The following table summarises calculated mean nearest-neighbour distance and effective electron mass for 9 crystals of space group P4/mmm, obtained with PBE in Quantum ESPRESSO 7.5. Unlike the other columns, the mean atomic mass does not come from the calculations. It is fixed by the formula of each crystal.

| crystal | mean atomic mass (u) | mean nearest-neighbour distance (Å) | electron mass (mₑ) |
|---|---|---|---|
| Rb4SeS | 75.48 | 3.433 | 0.329 |
| Li2BrCl | 32.31 | 2.666 | 0.404 |
| Na2HCl | 20.61 | 2.716 | 0.442 |
| BaSrHf2O6 | 67.79 | 2.261 | 0.491 |
| BaCdF4 | 54.29 | 2.488 | 0.514 |
| BaSrH4 | 38.16 | 2.612 | 0.519 |
| BaZrAl2O6 | 37.85 | 2.018 | 0.624 |
| CaZrAl2O6 | 28.13 | 1.987 | 0.628 |
| SrZrAl2O6 | 32.88 | 1.999 | 0.637 |

At 0.637 mₑ, the effective electron mass of SrZrAl2O6 is largest among these crystals, and at 0.329 mₑ, that of Rb4SeS is smallest. In these crystals, a larger mean nearest-neighbour distance generally goes along with a smaller effective electron mass. The trend does not hold for every pair. For BaSrH4 the mean nearest-neighbour distance is 2.612 Å, larger than the 2.261 Å of BaSrHf2O6, but the effective electron mass of BaSrH4 is 0.519 mₑ, which is larger than the 0.491 mₑ found for BaSrHf2O6. Taking the 3 crystals that contain zirconium as one group, their mean effective electron mass comes to 0.630 mₑ, against 0.450 mₑ for all other crystals in the table. No steady rise or fall of the effective electron mass is seen in CaZrAl2O6 0.628 mₑ, SrZrAl2O6 0.637 mₑ, BaZrAl2O6 0.624 mₑ, a series whose members differ only in one element taken from successive rows of the same group.